Crystals of space group P-43m: band gap and maximum zone-centre phonon frequency without LO shift

This table gives 7 crystals of space group P-43m and their band gap and maximum zone-centre phonon frequency without LO shift. All values come from HSE06 calculations run in the unnamed plane-wave code.

```
crystal      band gap (eV)  max. phonon at Γ, no LO shift (cm⁻¹)
In7Au4Pd              0.00                                155.57
Mg3HgTe4              1.96                                266.19
In7CuAu4              0.00                                158.70
AlIn3N4               1.55                                653.17
Zr4PdPt3Ge4           1.29                                245.78
Mg3ZnTe4              2.75                                274.72
Mg3CdTe4              2.70                                268.96
```

The maximum zone-centre phonon frequency without LO shift of AlIn3N4 is 653.17 cm⁻¹. This is the highest value in the table. The maximum zone-centre phonon frequency without LO shift of In7Au4Pd is the lowest, at 155.57 cm⁻¹. Most crystals with a larger band gap also show a higher maximum zone-centre phonon frequency without LO shift. Mg3CdTe4 and AlIn3N4 are an exception. Mg3CdTe4 has the larger band gap (2.70 eV against 1.55 eV). Yet its maximum zone-centre phonon frequency without LO shift is lower, at 268.96 cm⁻¹ against 653.17 cm⁻¹. In the series Mg3ZnTe4 274.72 cm⁻¹, Mg3CdTe4 268.96 cm⁻¹, Mg3HgTe4 266.19 cm⁻¹, one element moves down its group. The maximum zone-centre phonon frequency without LO shift falls at each step.